**The distance to the site's neighbours and change in volume per atom of nitrogen-doped crystals that contain carbon as calculated**

Using tblite with GFN1-xTB, the distance to the site's neighbours and change in volume per atom were calculated for 14 nitrogen-doped crystals that contain carbon, and the table below presents them side by side.

| crystal | crystal structure | defect | mean distance to neighbours (Å) | change in volume (%) |
|---|---|---|---|---|
| Ge7C | P-43m | N-doped, cell of 32 atoms | 2.361 | 0.89 |
| Si3Ge2C | P3m1 | N-doped, +2.25% biaxial strain in the (0001) plane, cell of 24 atoms | 1.693 | 0.30 |
| SiC | wurtzite | N-doped, +1.5% biaxial strain in the (0001) plane, cell of 36 atoms | 1.938 | 0.17 |
| C | diamond | N-doped, +0.5% biaxial strain in the (111) plane, cell of 32 atoms | 1.617 | 0.14 |
| SiC5 | P3m1 | N-doped, +0.75% biaxial strain in the (0001) plane, cell of 54 atoms | 1.824 | -0.09 |
| Si4PbC5 | P3m1 | N-doped, cell of 30 atoms | 1.974 | -0.14 |
| VC | rock salt | N-doped, cell of 32 atoms | 2.058 | -0.30 |
| Ti2C | R-3m | N-doped, cell of 36 atoms | 2.114 | -0.32 |
| Si4GeSnC4 | P3m1 | N-doped, cell of 30 atoms | 2.014 | -0.42 |
| Si5SnC6 | P3m1 | N-doped, cell of 36 atoms | 1.941 | -0.51 |
| HfSi5C6 | Pm | N-doped, cell of 24 atoms | 1.986 | -0.55 |
| Si4GeC5 | Cm | N-doped, cell of 30 atoms | 1.930 | -0.63 |
| TiC | P6_3/mmc | N-doped, cell of 32 atoms | 2.057 | -0.67 |
| Si4SnC5 | P3m1 | N-doped, cell of 30 atoms | 1.951 | -0.75 |

In this table, the distance to the site's neighbours and the change in volume per atom show no clear relation to each other.